# Crystals that contain lead: band gap, minimum optical phonon frequency, maximum zone-centre phonon frequency without LO shift and mean nearest-neighbour distance

For 14 crystals that contain lead, the table reports the band gap, minimum optical phonon frequency, maximum zone-centre phonon frequency without LO shift and mean nearest-neighbour distance. These are calculated values: the unnamed code was used with r2SCAN throughout.

| crystal | structure | band gap (eV) | min. optical phonon at Γ (cm⁻¹) | max. phonon at Γ, no LO shift (cm⁻¹) | mean nearest-neighbour distance (Å) |
|---|---|---|---|---|---|
| LaAuPb | P6_3mc | 0.00 | 53.0 | 137.48 | 3.00 |
| Cd2PbTe2Se | Cm | 1.19 | 12.7 | 173.97 | 2.80 |
| SiGePb | C2/m | 0.00 | 37.2 | 411.15 | 2.50 |
| Ge7Pb | Pmm2 | 0.00 | 43.0 | 280.67 | 2.49 |
| Au2PbP2 | Cmcm | 0.00 | 15.8 | 518.63 | 2.40 |
| ZrHfPb2O6 | P4/mmm | 2.88 | −127.1 | 761.82 | 2.24 |
| SrSn2PbO6 | P4/mmm | 2.24 | −82.6 | 753.50 | 2.20 |
| YNbPb2O6 | Fm-3m | 2.72 | −193.9 | 845.12 | 2.20 |
| SnPbO3 | R3m | 1.96 | 69.2 | 651.08 | 2.11 |
| PbZrO3 | R3m | 3.58 | 90.0 | 559.34 | 2.11 |
| SiPb2O4 | I4/mmm | 1.66 | −89.5 | 690.92 | 2.02 |
| ZrTi2Pb3O9 | Cm | 2.48 | 34.6 | 807.92 | 2.01 |
| SiPb6O8 | F-43m | 2.61 | −29.7 | 828.44 | 2.00 |
| CrPb2O5 | C2/m | 1.92 | 40.0 | 906.71 | 1.89 |

Looking at the mean nearest-neighbour distance and the maximum zone-centre phonon frequency without LO shift side by side, one tends to fall as the other rises. ZrHfPb2O6 and PbZrO3 go against this tendency. The mean nearest-neighbour distance of ZrHfPb2O6 (2.24 Å) is larger than that of PbZrO3 (2.11 Å), yet its maximum zone-centre phonon frequency without LO shift (761.82 cm⁻¹) is higher than the maximum zone-centre phonon frequency without LO shift of PbZrO3 (559.34 cm⁻¹). The same kind of exception appears for YNbPb2O6 and SiPb2O4. Although YNbPb2O6 has the larger mean nearest-neighbour distance, with 2.20 Å against 2.02 Å, the maximum zone-centre phonon frequency without LO shift of YNbPb2O6 is higher, at 845.12 cm⁻¹ compared with 690.92 cm⁻¹ for SiPb2O4. The mean nearest-neighbour distance ranges from 1.89 Å for CrPb2O5 to 3.00 Å for LaAuPb. The table follows the common convention of listing imaginary phonon frequencies as negative numbers. Any structure with one of these is not stable in its present form.